## Formation energy and effective electron mass of crystals of 5 elements

The table lists formation energy and effective electron mass for 11 crystals of 5 elements, calculated with r2SCAN in GPAW.

| crystal | formation energy (eV/atom) | electron mass (mₑ) |
|---|---|---|
| Al3B3SbP2N3 (P31m) | -0.6601 | 0.3 |
| Mg2Cd2HgTeSe4 (C2) | -0.8763 | 0.1 |
| MgZn2CdSeS3 (Cm) | -1.0672 | 0.2 |
| Y2ScAlInN5 (Imm2) | -1.3258 | 0.4 |
| Cs2Sn2IBr4Cl (P4/mmm) | -1.4470 | 0.1 |
| RbZn2BH2O3 (R32) | -1.4546 | 0.7 |
| BaSrZrSnO6 (F-43m) | -3.0379 | 0.5 |
| Sc2AlInSi4O14 (C2) | -3.0569 | 1.0 |
| NaLaHfTiO6 (F-43m) | -3.3352 | 0.7 |
| BaSrScNbO6 (R3) | -3.4122 | 0.7 |
| Y4HfTi2SnO14 (C2/m) | -3.4986 | 1.7 |

The highest formation energy belongs to Al3B3SbP2N3, at -0.6601 eV/atom, and the lowest formation energy to Y4HfTi2SnO14, at -3.4986 eV/atom. A larger effective electron mass generally goes with a lower formation energy here, though not in every case.

The tendency fails for Al3B3SbP2N3 compared with Cs2Sn2IBr4Cl. Its effective electron mass is larger (0.3 mₑ against 0.1 mₑ), but its formation energy is higher (-0.6601 eV/atom against -1.4470 eV/atom). Compared with BaSrScNbO6, Sc2AlInSi4O14 too combines a larger effective electron mass (1.0 mₑ against 0.7 mₑ) with a higher formation energy (-3.0569 eV/atom against -3.4122 eV/atom). Mean formation energy: -2.9659 eV/atom for the 6 crystals that contain oxygen, -1.0753 eV/atom for the remaining ones.